# Computed density of states near the Fermi level, outward shift of the neighbours and defect formation energy across point defects in crystals that contain hafnium

For 19 point defects in crystals that contain hafnium I computed the density of states near the Fermi level, outward shift of the neighbours and defect formation energy with r2SCAN in the unnamed code, and the results are collected in the table below.

| crystal | crystal structure | defect | DOS within 0.4 eV of the Fermi level (states/eV per atom) | mean outward shift of neighbours (Å) | defect formation energy (eV) |
|---|---|---|---|---|---|
| Hf6Al2CN | C2/m | Hf vacancy (next to 1 C and 1 N), cell of 29 atoms | 0.53 | 0.1 | 4.2 |
| HfPdBi | I4mm | Bi-on-Hf antisite, cell of 27 atoms | 0.52 | 0.3 | 1.1 |
| ZrHfN | Pmn2_1 | Hf vacancy, cell of 23 atoms | 0.52 | 0.1 | 4.0 |
| HfTi7Si8 | Pm | Si vacancy (site 1 of 8), cell of 31 atoms | 0.49 | 0.0 | 2.8 |
| HfMoN2 | P-6m2 | Mo vacancy, cell of 31 atoms | 0.45 | 0.2 | −0.3 |
| Zr2HfTi2N5 | C2/m | Hf-on-Zr antisite, cell of 30 atoms | 0.36 | 0.0 | 0.0 |
| Hf2Ti2NbN5 | R3m | N vacancy (site 1 of 5), cell of 39 atoms | 0.36 | 0.0 | 3.1 |
| Hf2Ti5N7 | C2/m | Hf vacancy, cell of 27 atoms | 0.35 | 0.1 | 2.9 |
| Zr3HfNb2N6 | P-6m2 | Zr-on-Hf antisite, cell of 48 atoms | 0.34 | 0.0 | 0.0 |
| Zr2HfTi3N6 | Cm | Zr vacancy (site 2 of 2), cell of 35 atoms | 0.33 | 0.0 | 2.3 |
| Hf3Nb2C5 | R-3m | C vacancy (site 2 of 3), cell of 29 atoms | 0.28 | 0.1 | 1.4 |
| Hf3InN4 | Pm-3m | Hf-on-In antisite, cell of 32 atoms | 0.28 | 0.0 | −4.6 |
| Zr3HfN4 | Imm2 | Zr vacancy (site 1 of 2), cell of 31 atoms | 0.26 | 0.1 | 4.2 |
| HfTi5W2C8 | C2/m | Ti vacancy (site 1 of 3), cell of 31 atoms | 0.26 | 0.1 | 7.1 |
| Hf2TiCN2 | I4/mmm | C-on-N antisite, cell of 30 atoms | 0.25 | 0.0 | 1.6 |
| Hf4TiC2N3 | R3m | Ti-on-Hf antisite (site 3 of 4), cell of 30 atoms | 0.24 | 0.0 | 0.3 |
| Hf3CN2 | Immm | Hf vacancy (site 1 of 2), cell of 29 atoms | 0.20 | 0.1 | 3.5 |
| Hf4TiC5 | R-3m | C vacancy (site 2 of 3), cell of 39 atoms | 0.16 | 0.1 | 1.7 |
| HfWN2 | P-6m2 | Hf-on-W antisite, cell of 36 atoms | 0.14 | 0.1 | −3.1 |

Of all the entries, the Hf vacancy in Hf6Al2CN shows the highest density of states near the Fermi level (0.53 states/eV per atom) and the Hf-on-W antisite in HfWN2 the lowest (0.14 states/eV per atom). In this table the density of states near the Fermi level and the defect formation energy show no clear relation to each other.